**Computed values: minimum direct gap, ionisation energy and electron affinity of sheets that contain selenium**

This table holds calculated minimum direct gap, ionisation energy and electron affinity for 7 sheets that contain selenium. The method was vdW-DF-C09, run in SIESTA 5.4.2. Structural relaxation was done first, with PBE+D3(BJ), not with the method used for the values here.

```
crystal,form,minimum direct gap (eV),ionisation energy (eV),electron affinity (eV)
WMoSe4,single layer,1.601,5.42,3.824
Ga2SeS,4 layers,1.460,5.46,4.007
MoSe2,4 layers,1.493,5.02,4.146
Mo2SeS3,single layer,1.719,5.94,4.221
In2SeS,2 layers,1.272,5.77,4.528
GaInSe2,2 layers,1.095,5.75,4.702
HfSnSe4,2 layers,0.935,5.87,5.331
```

On the whole, a crystal with a larger electron affinity has a smaller minimum direct gap. This is a tendency, not a law. Compare Mo2SeS3 and Ga2SeS. Mo2SeS3 has the larger electron affinity, 4.221 eV against 4.007 eV. But its minimum direct gap, 1.719 eV, is larger than the 1.460 eV of Ga2SeS. Mo2SeS3 has the largest minimum direct gap in the table, at 1.719 eV. HfSnSe4 has the smallest minimum direct gap, at 0.935 eV.